For 9 films with (010) faces, we calculated density of states near the Fermi level and work function with r2SCAN in the unnamed code. The results are in the table. The structures were relaxed beforehand with PBE.

| crystal | crystal structure | film | DOS within 0.2 eV of the Fermi level (states/eV per atom) | work function (eV) |
|---|---|---|---|---|
| IrMoO5(010) | Amm2 | 5.9 Å | 0.37 | 5.6 |
| CuAsS(010) | Pnma | 3.8 Å | 0.17 | 5.1 |
| Si3Ge4Sn2C(010) | Imm2 | 7.9 Å | 0.35 | 4.9 |
| NiPtSiGe(010) | P2_1/m | 7.2 Å | 0.53 | 4.8 |
| Al3Cu4AgPt2(010) | Cm | 6.3 Å | 0.44 | 4.6 |
| PdBi2(010) | C2/m | 8.7 Å | 0.50 | 4.3 |
| AlNiCu(010) | Cm | 8.2 Å | 0.54 | 4.3 |
| HfTiMo2C4(010) | C2/m | 4.7 Å | 0.36 | 4.0 |
| ZrHfTiN3(010) | Imm2 | 6.7 Å | 0.32 | 2.4 |

AlNiCu(010) has the highest density of states near the Fermi level, at 0.54 states/eV per atom. CuAsS(010) has the lowest density of states near the Fermi level, at 0.17 states/eV per atom. In this set, the density of states near the Fermi level does not follow the work function in any clear way.